## Calculated minimum direct gaps of crystals of space group Cmc2_1

This table gives minimum direct gaps for 15 crystals of space group Cmc2_1. They were computed in GPAW 26.7.0 at the WC level. All calculations use crystal structures relaxed previously with PBEsol. The column of mean atomic mass is derived from the formula alone and involves no calculation.

<table>
<tr><th>crystal</th><th>minimum direct gap (eV)</th><th>mean atomic mass (u)</th></tr>
<tr><td>Si2N2O</td><td>5.009</td><td>20.04</td></tr>
<tr><td>Na2SiO3</td><td>4.279</td><td>20.34</td></tr>
<tr><td>Li2GeO3</td><td>3.772</td><td>22.42</td></tr>
<tr><td>Si2P2O</td><td>1.474</td><td>26.82</td></tr>
<tr><td>Al2GaN3</td><td>3.349</td><td>27.62</td></tr>
<tr><td>RbKS3</td><td>1.357</td><td>44.15</td></tr>
<tr><td>Si2As2O</td><td>1.214</td><td>44.40</td></tr>
<tr><td>Ag5PS4</td><td>0.752</td><td>69.86</td></tr>
<tr><td>Ag5AsS4</td><td>0.713</td><td>74.25</td></tr>
<tr><td>Ba2InSbS5</td><td>1.659</td><td>74.62</td></tr>
<tr><td>Ag5SbS4</td><td>0.653</td><td>78.94</td></tr>
<tr><td>Ag5BiS4</td><td>0.521</td><td>87.66</td></tr>
<tr><td>Pb3IF5</td><td>3.571</td><td>93.72</td></tr>
<tr><td>Ba2InSbSe5</td><td>1.154</td><td>100.68</td></tr>
<tr><td>Ba2InSbTe5</td><td>0.791</td><td>127.69</td></tr>
</table>

At 5.009 eV, the minimum direct gap of Si2N2O is the largest in the table. The smallest is that of Ag5BiS4, at 0.521 eV. Across the table, the mean atomic mass tends to be lower in crystals whose minimum direct gap is larger. Pb3IF5 departs from this pattern relative to Si2As2O. Its minimum direct gap is larger, 3.571 eV against 1.214 eV, while its mean atomic mass is higher, 93.72 u against 44.40 u. Ba2InSbSe5 compared with Ag5AsS4 gives a second exception. Its minimum direct gap is larger (1.154 eV against 0.713 eV), and its mean atomic mass is nevertheless higher (100.68 u against 74.25 u). The mean minimum direct gap is 0.660 eV for the 4 crystals that contain silver and 2.512 eV for the others. Going down the group gives a minimum direct gap that falls throughout: Ba2InSbS5 1.659 eV, Ba2InSbSe5 1.154 eV, Ba2InSbTe5 0.791 eV. Not all crystals listed here are known to be makeable, and calculations of this kind cannot show it. Some exist only on paper.